## Table of Fermi velocity, transverse speed of sound, longitudinal speed of sound and bulk modulus for crystals with the Heusler structure

For each of 9 crystals with the Heusler structure the table gives Fermi velocity, transverse speed of sound, longitudinal speed of sound and bulk modulus from PBEsol calculations run in VASP 6.6.1.

| crystal | mean Fermi velocity (×10⁵ m/s) | transverse speed of sound (km/s) | longitudinal speed of sound (km/s) | bulk modulus (GPa) |
|---|---|---|---|---|
| Mn2ReSi | 2.78 | 3.159 | 6.32 | 310 |
| Ti2NbPt | 2.82 | 2.701 | 5.28 | 187 |
| NbAlCu2 | 2.97 | 2.385 | 5.47 | 166 |
| AlOs2Mo | 3.58 | 2.874 | 5.62 | 303 |
| HfVMn2 | 3.67 | 2.669 | 5.33 | 202 |
| Ac2ZnGe | 3.75 | 1.596 | 3.06 | 52 |
| LiSc2Rh | 4.04 | 2.613 | 5.31 | 93 |
| LuPd2Sn | 5.72 | 1.659 | 3.89 | 133 |
| LiIn2Pd | 10.46 | 1.969 | 3.89 | 82 |

Sorting by transverse speed of sound roughly sorts by bulk modulus as well, with higher bulk moduli mostly among crystals of higher transverse speed of sound. Not every pair fits. Although the transverse speed of sound of Ti2NbPt is higher than that of HfVMn2 (2.701 km/s, 2.669 km/s), its bulk modulus, 187 GPa, is lower than the 202 GPa of HfVMn2. The transverse speed of sound ranges from 1.596 km/s for Ac2ZnGe to 3.159 km/s for Mn2ReSi.